We calculated the distance to the site's neighbours and change in volume per atom of 9 bismuth-doped crystals with MACE-MPA-0 in MACE 0.3.16, and the results are listed below.

| crystal | crystal structure | defect | mean distance to neighbours (Å) | change in volume (%) |
|---|---|---|---|---|
| ZnCdTe2 | P3m1 | Bi-doped, cell of 36 atoms | 3.0470 | 1.17 |
| CuSn2Sb3 | Cc | Bi-doped, cell of 36 atoms | 3.0266 | 0.85 |
| SiSn | R3m | Bi-doped, cell of 30 atoms | 2.8291 | 2.33 |
| TiSi | Pnma | Bi-doped, cell of 32 atoms | 2.7449 | 3.06 |
| Cu2ZnSnS4 | I-4 | Bi-doped, cell of 32 atoms | 2.7041 | 2.75 |
| Ga3SbAs2 | P3m1 | Bi-doped, cell of 36 atoms | 2.7024 | 0.66 |
| HfN | rock salt | Bi-doped, cell of 32 atoms | 2.4073 | 2.83 |
| Ba2TiSnO6 | Fm-3m | Bi-doped, cell of 40 atoms | 2.2193 | 2.73 |
| Si3SnO8 | Immm | Bi-doped, cell of 48 atoms | 2.0933 | 1.61 |

For these crystals, the distance to the site's neighbours and the change in volume per atom appear to vary independently of each other. Of all the crystals in the table, Bi-doped TiSi has the largest change in volume per atom at 3.06 %, while Bi-doped Ga3SbAs2 has the smallest change in volume per atom at 0.66 %. With distance to the site's neighbours values of 2.7041 Å and 2.7024 Å, Bi-doped Cu2ZnSnS4 and Bi-doped Ga3SbAs2 are hard to tell apart, but their change in volume per atom of 2.75 % and 0.66 % sets them clearly apart.